Maximum shift of a host atom and outward shift of the neighbours for a set of point defects in crystals that contain oxygen

For 11 point defects in crystals that contain oxygen, the maximum shift of a host atom and outward shift of the neighbours were calculated with MACE-MPA-0 using MACE. The results are given below.

| crystal | crystal structure | defect | max. shift of a host atom (Å) | mean outward shift of neighbours (Å) |
|---|---|---|---|---|
| WO3 | P4/mmm | W vacancy, −1% biaxial strain in the (001) plane, cell of 31 atoms | 0.2 | −0.073 |
| Al2GaInO6 | R3 | Al-on-Ga antisite, cell of 40 atoms | 0.1 | −0.059 |
| ZnCdO2 | P4/mmm | O vacancy (next to 4 Cd and 2 Zn), cell of 31 atoms | 0.2 | −0.012 |
| NiSb2O4 | P4_2/mbc | Ni-on-Sb antisite, cell of 28 atoms | 0.2 | 0.014 |
| Zn3TeO6 | R3 | Zn vacancy (site 1 of 3), cell of 39 atoms | 0.2 | 0.118 |
| FeSbO4 | I-4m2 | O vacancy (next to 2 Fe and 1 Sb), cell of 35 atoms | 0.2 | 0.146 |
| Ba2CoH6O6 | P2_1/c | H vacancy (site 3 of 3), cell of 29 atoms | 0.6 | 0.155 |
| HfO2 | I4_1/amd | Hf vacancy, cell of 29 atoms | 0.2 | 0.158 |
| MgGaInO4 | R3m | Ga vacancy, cell of 27 atoms | 0.5 | 0.197 |
| ZrHfO4 | I4_1/a | Hf vacancy, cell of 23 atoms | 0.3 | 0.240 |
| ScFeBi2O6 | R3 | Bi vacancy (site 2 of 2), cell of 29 atoms | 1.0 | 0.329 |

Where the outward shift of the neighbours is larger, the maximum shift of a host atom is usually larger as well. The tendency does not hold for the Hf vacancy in ZrHfO4 and the H vacancy in Ba2CoH6O6. Although the Hf vacancy in ZrHfO4 has the larger outward shift of the neighbours, 0.240 Å compared with 0.155 Å, its maximum shift of a host atom of 0.3 Å is smaller than the 0.6 Å of the H vacancy in Ba2CoH6O6. At 0.329 Å, the outward shift of the neighbours of the Bi vacancy in ScFeBi2O6 is the largest in the set. That of the W vacancy in WO3, −0.073 Å, is the smallest.